Listed here are 15 crystals that contain strontium together with their formation energy, Young's modulus, density and bulk modulus. The values were computed with r2SCAN in VASP 6.6.1. These results say nothing about whether every crystal listed can be synthesised. Several exist only on paper.

```
crystal	structure	formation energy (eV/atom)	Young's modulus (GPa)	density (g/cm³)	bulk modulus (GPa)
SrTiGaIr	F-43m	-0.18	24.60	9.1	115.5
SrSi2	I4_1/amd	-0.41	96.53	3.5	57.7
BaSrPb4	P2/m	-0.59	43.52	8.0	33.3
SrAlGeH	P3m1	-0.62	102.81	4.0	53.8
Sr6BiPN2	Fm-3m	-1.03	98.33	4.8	50.5
Sr6BiAsN2	Fm-3m	-1.08	97.38	5.0	49.9
Sr4H7F	P-43m	-1.09	68.32	3.1	41.2
Sr6BiSbN2	Fm-3m	-1.11	95.92	5.2	49.0
SrPt2O6	P-31m	-1.15	97.86	7.5	100.3
SrNi2O6	P-31m	-1.19	103.20	4.5	113.7
Sr3As2	Fdd2	-1.25	35.72	3.7	30.4
SrNb2PbO6	Fm-3m	-2.69	168.35	7.2	192.4
SrO	rock salt	-3.01	148.75	5.0	93.5
SrCaO2	R-3m	-3.10	167.66	4.3	103.6
SrZrO3	Pnma	-3.64	226.86	5.4	160.4
```

A higher formation energy mostly goes together with a lower Young's modulus in this table. An exception is found in SrAlGeH and Sr3As2: the formation energy of SrAlGeH is higher (-0.62 eV/atom against -1.25 eV/atom), but its Young's modulus of 102.81 GPa is higher than the 35.72 GPa of Sr3As2.